Ionisation energy, minimum direct gap and electron affinity for films with (100) faces

Set: 14 films with (100) faces. Quantities: ionisation energy, minimum direct gap and electron affinity. Source: revTPSS calculations in VASP. Relaxation of the structures preceded these runs and used PBE.

```json
[
  {"crystal": "SiO2(100)", "crystal structure": "P4_12_12", "film": "12.7 Å", "ionisation energy (eV)": 7.28, "minimum direct gap (eV)": 2.49, "electron affinity (eV)": 4.790},
  {"crystal": "Cd3TeSeS(100)", "crystal structure": "Imm2", "film": "8.9 Å", "ionisation energy (eV)": 5.48, "minimum direct gap (eV)": 1.32, "electron affinity (eV)": 4.161},
  {"crystal": "BaSrZrHfO6(100)", "crystal structure": "I-4", "film": "8.8 Å", "ionisation energy (eV)": 5.74, "minimum direct gap (eV)": 3.88, "electron affinity (eV)": 1.982},
  {"crystal": "GeSe2(100)", "crystal structure": "Fdd2", "film": "12.7 Å", "ionisation energy (eV)": 5.49, "minimum direct gap (eV)": 1.27, "electron affinity (eV)": 4.223},
  {"crystal": "HfGeO4(100)", "crystal structure": "Cmmm", "film": "9.8 Å", "ionisation energy (eV)": 7.70, "minimum direct gap (eV)": 0.68, "electron affinity (eV)": 7.022},
  {"crystal": "GeSnO4(100)", "crystal structure": "Cmmm", "film": "13.1 Å", "ionisation energy (eV)": 8.03, "minimum direct gap (eV)": 0.81, "electron affinity (eV)": 7.242},
  {"crystal": "TiSiO4(100)", "crystal structure": "Cmmm", "film": "9.5 Å", "ionisation energy (eV)": 7.50, "minimum direct gap (eV)": 0.76, "electron affinity (eV)": 6.748},
  {"crystal": "ZrO2(100)", "crystal structure": "P4_2/nmc", "film": "9.1 Å", "ionisation energy (eV)": 5.03, "minimum direct gap (eV)": 3.19, "electron affinity (eV)": 2.026},
  {"crystal": "Al2SbAs(100)", "crystal structure": "P-4m2", "film": "10.6 Å", "ionisation energy (eV)": 4.95, "minimum direct gap (eV)": 1.01, "electron affinity (eV)": 4.476},
  {"crystal": "AlBiO3(100)", "crystal structure": "C2/m", "film": "11.8 Å", "ionisation energy (eV)": 5.91, "minimum direct gap (eV)": 2.64, "electron affinity (eV)": 3.385},
  {"crystal": "CsAuBr3(100)", "crystal structure": "I4/mmm", "film": "11.9 Å", "ionisation energy (eV)": 6.23, "minimum direct gap (eV)": 1.02, "electron affinity (eV)": 5.233},
  {"crystal": "NaBiS2(100)", "crystal structure": "Fdd2", "film": "8.1 Å", "ionisation energy (eV)": 4.89, "minimum direct gap (eV)": 2.05, "electron affinity (eV)": 2.997},
  {"crystal": "MgZnO2(100)", "crystal structure": "Pmmn", "film": "7.6 Å", "ionisation energy (eV)": 4.79, "minimum direct gap (eV)": 0.63, "electron affinity (eV)": 4.233},
  {"crystal": "ZrTiO4(100)", "crystal structure": "P2_1", "film": "9.9 Å", "ionisation energy (eV)": 7.28, "minimum direct gap (eV)": 2.70, "electron affinity (eV)": 4.594}
]
```

In most cases, where the minimum direct gap is larger, the electron affinity is smaller. The trend fails for CsAuBr3(100) against MgZnO2(100). Minimum direct gap: 1.02 eV and 0.63 eV. Electron affinity: 5.233 eV and 4.233 eV. The electron affinity of CsAuBr3(100) is larger despite the larger minimum direct gap. Likewise, ZrTiO4(100) does not follow the tendency when set against Cd3TeSeS(100). Its minimum direct gap is 2.70 eV, while Cd3TeSeS(100) has 1.32 eV. So ZrTiO4(100) has the larger minimum direct gap. Its electron affinity of 4.594 eV is still larger than the 4.161 eV of Cd3TeSeS(100).